## Band gap and volume per atom for a set of crystals that contain magnesium

Below are calculated values of the band gap and volume per atom for 6 crystals that contain magnesium. The method is HSE12, and the program is the unnamed code.

```
crystal           band gap (eV)  volume per atom (Å³)
Mg2VO3 (C2/m)             3.471                   9.4
MgSe (rock salt)          2.971                  20.3
Mg6TeSe5 (C2/m)           2.456                  21.3
Mg6Te5Se (C2/m)           1.416                  25.1
Mg3Te2Se (Immm)           1.377                  24.1
MgTe (rock salt)          1.309                  26.0
```

The volume per atom of MgTe is 26.0 Å³, the largest in the table. The volume per atom of Mg2VO3 is 9.4 Å³, the smallest. The band gap and the volume per atom tend to move in opposite directions. Where the band gap is larger, the volume per atom is mostly smaller. Mg6Te5Se and Mg3Te2Se go against this tendency. The band gap of Mg6Te5Se is larger, 1.416 eV against 1.377 eV. Yet its volume per atom is larger, 25.1 Å³ against 24.1 Å³.